Below are 9 crystals of three elements with their mean nearest-neighbour distance and density. We computed them with r2SCAN, using the unnamed code.

```json
[
  {"crystal": "Mg5ZnO6", "structure": "Amm2", "mean nearest-neighbour distance (Å)": 2.01, "density (g/cm³)": 3.54},
  {"crystal": "CuBS2", "structure": "I-42d", "mean nearest-neighbour distance (Å)": 2.03, "density (g/cm³)": 4.09},
  {"crystal": "SrCrO3", "structure": "cubic perovskite", "mean nearest-neighbour distance (Å)": 2.06, "density (g/cm³)": 5.62},
  {"crystal": "Mg4ZnO5", "structure": "I4/m", "mean nearest-neighbour distance (Å)": 2.09, "density (g/cm³)": 4.30},
  {"crystal": "WMoC2", "structure": "Pmc2_1", "mean nearest-neighbour distance (Å)": 2.19, "density (g/cm³)": 12.15},
  {"crystal": "Ti3TaMn4", "structure": "Pmmm", "mean nearest-neighbour distance (Å)": 2.57, "density (g/cm³)": 8.50},
  {"crystal": "Y6Al2O", "structure": "Fm-3m", "mean nearest-neighbour distance (Å)": 2.59, "density (g/cm³)": 4.58},
  {"crystal": "Nb3AlRu2", "structure": "P4/mmm", "mean nearest-neighbour distance (Å)": 2.75, "density (g/cm³)": 8.63},
  {"crystal": "CdSiBi2", "structure": "I-42d", "mean nearest-neighbour distance (Å)": 2.75, "density (g/cm³)": 6.89}
]
```

Where the density is higher, the mean nearest-neighbour distance is usually larger too. WMoC2 is an exception. Its density is higher than that of CdSiBi2 (12.15 g/cm³ against 6.89 g/cm³), but its mean nearest-neighbour distance is smaller (2.19 Å against 2.75 Å).